**Table of Poisson's ratio and shear modulus: crystals that contain niobium**

For 15 crystals that contain niobium, the Poisson's ratio and shear modulus were calculated with PBEsol using the unnamed code, and the table gives the results.

<table>
<tr><th>crystal</th><th>structure</th><th>Poisson's ratio</th><th>shear modulus (GPa)</th></tr>
<tr><td>NbRuMo2</td><td>P4/mmm</td><td>0.3402</td><td>94</td></tr>
<tr><td>HfTaNbC3</td><td>Imm2</td><td>0.2080</td><td>221</td></tr>
<tr><td>NaLiNb2O6</td><td>C2/c</td><td>0.3543</td><td>26</td></tr>
<tr><td>Ba2CaNb4PbO12</td><td>I4/mmm</td><td>0.3324</td><td>72</td></tr>
<tr><td>Nb3Mo</td><td>Cmcm</td><td>0.4059</td><td>41</td></tr>
<tr><td>TiNbPtRu</td><td>P4mm</td><td>0.3461</td><td>80</td></tr>
<tr><td>NbAl6W</td><td>Cmmm</td><td>0.2240</td><td>97</td></tr>
<tr><td>NbGaN2</td><td>P3m1</td><td>0.3567</td><td>61</td></tr>
<tr><td>NbGaRhRu</td><td>P4mm</td><td>0.3492</td><td>78</td></tr>
<tr><td>NbCo2Ru</td><td>P4/mmm</td><td>0.2849</td><td>137</td></tr>
<tr><td>TiTaNb2C4</td><td>P2/m</td><td>0.2176</td><td>218</td></tr>
<tr><td>TaNbRuC</td><td>P-6m2</td><td>0.3363</td><td>99</td></tr>
<tr><td>TaNb3N4</td><td>P-6m2</td><td>0.2438</td><td>215</td></tr>
<tr><td>NbAl6W</td><td>P4/mmm</td><td>0.2362</td><td>91</td></tr>
<tr><td>NbPbO3</td><td>cubic perovskite</td><td>0.4184</td><td>34</td></tr>
</table>

At 0.4184, the Poisson's ratio of NbPbO3 is the highest in the set, and at 0.2080, that of HfTaNbC3 is the lowest. As the shear modulus increases, the Poisson's ratio mostly decreases. The tendency fails for TaNbRuC and NbAl6W (P4/mmm). Although TaNbRuC has the higher shear modulus, 99 GPa against 91 GPa, its Poisson's ratio of 0.3363 is higher than the 0.2362 of NbAl6W (P4/mmm). A mean Poisson's ratio of 0.2514 holds for the 4 crystals that contain tantalum. The remaining ones average 0.3317.